Calculated maximum atomic spin moment and band gap for single layers

Below you'll find 13 single layers with their maximum atomic spin moment and band gap. These are calculated values. The method was r2SCAN, run in VASP. I took structures that had already been relaxed with rev-vdW-DF2.

\begin{tabular}{lrr}
\hline
crystal & max. spin moment of an atom (μB) & band gap (eV) \\
\hline
VCl3 & 1.861 & 0.55 \\
TiCrS4 & 2.572 & 0.00 \\
MnPtS4 & 3.176 & 0.95 \\
FeI2 & 3.505 & 0.00 \\
Cr2SbIBr2 & 3.682 & 0.00 \\
CrAlCl2O2 & 2.897 & 1.93 \\
Ag2ReCl6 & 2.478 & 1.44 \\
FeBr2 & 3.578 & 0.00 \\
Ni2SbPS6 & 0.834 & 0.00 \\
Cr3AlCl4O4 & 2.910 & 1.73 \\
MnGa2S4 & 4.134 & 0.00 \\
HfVTe2S2 & 1.489 & 0.00 \\
CrAgP2Se6 & 3.084 & 1.11 \\
\hline
\end{tabular}

Maximum atomic spin moment and band gap don't seem to be related here in any clear way. MnGa2S4 comes out with the largest maximum atomic spin moment, 4.134 μB. At the other end is Ni2SbPS6, with 0.834 μB.